# Table of densities of states near the Fermi level: crystals that contain silicon

Calculated values of densities of states near the Fermi level follow for 9 crystals that contain silicon. Method: WC. Program: FLEUR. Relaxation of the structures was done first, with PBE. The mean atomic mass comes from the formula, not from the calculations.

| crystal | structure | DOS within 0.2 eV of the Fermi level (states/eV per atom) | mean atomic mass (u) |
|---|---|---|---|
| LiCuSi | P-62m | 0.33 | 32.86 |
| CoNi2Si6 | P-3m1 | 0.20 | 38.31 |
| Co2PdSi6 | P-3m1 | 0.25 | 43.64 |
| Co7SiGe | P3m1 | 1.16 | 57.03 |
| Ti2TaNbSi4 | Pmmm | 0.54 | 60.24 |
| LaMn2Si2 | I4/mmm | 0.62 | 60.99 |
| Pd2Si | antifluorite | 0.60 | 80.31 |
| CoPtSi | half-Heusler | 0.52 | 94.03 |
| WSiGe | Cmcm | 0.18 | 94.85 |

Knowing the density of states near the Fermi level of a crystal in this table says little about its mean atomic mass. The lowest density of states near the Fermi level is that of WSiGe, 0.18 states/eV per atom. The highest is that of Co7SiGe, 1.16 states/eV per atom.